### Density, volume per atom and longitudinal speed of sound of crystals that contain indium

Here are 18 crystals that contain indium. The density, volume per atom and longitudinal speed of sound in each row come from WC calculations run in SIESTA 5.4.2.

| crystal | structure | density (g/cm³) | volume per atom (Å³) | longitudinal speed of sound (km/s) |
|---|---|---|---|---|
| YIn2N3 | P-3m1 | 7.48 | 13.3 | 6.4 |
| InN | rock salt | 8.36 | 12.8 | 6.0 |
| AlInS3 | R3c | 4.03 | 19.6 | 5.9 |
| AlInP2 | P-4m2 | 3.66 | 23.1 | 5.9 |
| ScInCu2O4 | P-3m1 | 5.51 | 13.2 | 5.8 |
| GaInP2 | P-4m2 | 4.43 | 23.1 | 5.3 |
| AlIn3P4 | P-43m | 4.20 | 24.5 | 5.3 |
| InP | zinc blende | 4.68 | 25.9 | 4.8 |
| CuInS2 | P-4m2 | 4.77 | 21.1 | 4.8 |
| Al2GaInSe6 | R3 | 5.30 | 22.3 | 4.6 |
| In2AsP | P3m1 | 5.14 | 27.1 | 4.4 |
| Al3In | Cmmm | 4.33 | 18.8 | 4.3 |
| AlIn2SbAs2 | Imm2 | 5.07 | 28.8 | 4.3 |
| In6SbAs2P3 | P31m | 5.18 | 28.1 | 4.2 |
| InAgSeS | R3m | 6.66 | 20.8 | 4.1 |
| InAlSb2 | I-42d | 4.99 | 32.0 | 4.1 |
| In4Sb3P | P-4m2 | 5.46 | 32.5 | 3.7 |
| In2BiAs | P-4m2 | 6.38 | 33.4 | 3.3 |

The longitudinal speed of sound ranges from 3.3 km/s for In2BiAs up to 6.4 km/s for YIn2N3. Crystals with a larger volume per atom mostly have a lower longitudinal speed of sound. AlIn3P4 and Al3In go against this. AlIn3P4 has the larger volume per atom, 24.5 Å³ to 18.8 Å³, while its longitudinal speed of sound of 5.3 km/s is higher than the 4.3 km/s of Al3In. The 4 crystals that contain arsenic have a mean longitudinal speed of sound of 4.0 km/s. The others average 5.1 km/s.

Some of these crystals exist only on paper, and calculations like these do not tell whether all of them can be made.